Crystals that contain cadmium and their calculated elastic constant C11, longitudinal speed of sound and minimum direct gap

Listed below are the calculated elastic constant C11, longitudinal speed of sound and minimum direct gap of 14 crystals that contain cadmium. The calculations were done with r2SCAN+rVV10 in VASP.

| crystal | structure | C11 (GPa) | longitudinal speed of sound (km/s) | minimum direct gap (eV) |
|---|---|---|---|---|
| CsCdCl3 | cubic perovskite | 71 | 3.93 | 3.0 |
| RbCdCl3 | cubic perovskite | 72 | 4.10 | 3.3 |
| MgCdHgS3 | P3m1 | 90 | 4.12 | 1.1 |
| CdSe | wurtzite | 74 | 3.62 | 1.1 |
| MgCdHgSe3 | P3m1 | 77 | 3.54 | 0.6 |
| KCdF3 | cubic perovskite | 140 | 5.00 | 5.6 |
| CdS | zinc blende | 74 | 4.21 | 1.5 |
| CdTe | wurtzite | 60 | 3.23 | 1.2 |
| CdF2 | fluorite | 194 | 5.10 | 4.2 |
| CdS | rock salt | 147 | 4.84 | 2.4 |
| MgCdHgTe3 | P3m1 | 64 | 3.19 | 0.7 |
| KCdCl3 | cubic perovskite | 72 | 4.36 | 3.4 |
| Cd4Se3S | P3m1 | 75 | 3.72 | 1.1 |
| Cd2SeS | P-4m2 | 85 | 3.89 | 1.2 |

At the two ends of the range in elastic constant C11 are CdF2, with 194 GPa, and CdTe, with 60 GPa. In most cases, a higher longitudinal speed of sound goes together with a higher elastic constant C11. KCdCl3 is an exception to this trend: its longitudinal speed of sound is higher than that of Cd2SeS (4.36 km/s against 3.89 km/s), yet its elastic constant C11 is lower (72 GPa against 85 GPa). The series MgCdHgS3 90 GPa, MgCdHgSe3 77 GPa, MgCdHgTe3 64 GPa differs in a single element, taken from successive rows of one group, and the elastic constant C11 drops steadily along it.